For 9 point defects in crystals that contain chromium, maximum gap near the Fermi level and maximum atomic spin moment were calculated with r2SCAN+rVV10 using the unnamed plane-wave code. The results are given below. Prior to these calculations, all structures were relaxed with r2SCAN.

| crystal | crystal structure | defect | max. gap near the Fermi level (eV) | max. spin moment of an atom (μB) |
|---|---|---|---|---|
| CrFeO3 | R-3 | Ni-doped, cell of 40 atoms | 0.8 | 3.8 |
| Cr2F5 | C2/c | Cu interstitial, cell of 29 atoms | 0.8 | 3.1 |
| NaCrS2 | R-3m | Br-doped, cell of 28 atoms | 1.3 | 3.0 |
| CrAl3Cd2S8 | R-3m | N interstitial, cell of 29 atoms | 1.2 | 2.7 |
| LiCr3O8 | Pnnm | Be-doped, cell of 48 atoms | 0.9 | 2.3 |
| Sr2CrClO4 | Pbcm | C interstitial, cell of 33 atoms | 1.3 | 1.3 |
| CrPb2O5 | C2/m | O vacancy (site 3 of 4), cell of 31 atoms | 1.1 | 0.8 |
| Li2CrO4 | Cmcm | 12.5% V | 2.6 | 0.2 |
| Na2CrO4 | Cmcm | Na vacancy (4-fold site), cell of 27 atoms | 3.0 | 0.1 |

In general, where the maximum gap near the Fermi level is larger, the maximum atomic spin moment is smaller. The tendency does not hold for Br-doped NaCrS2 compared with the O vacancy in CrPb2O5. Although the maximum gap near the Fermi level of Br-doped NaCrS2 is larger (1.3 eV against 1.1 eV), its maximum atomic spin moment, 3.0 μB, is larger than the 0.8 μB of the O vacancy in CrPb2O5.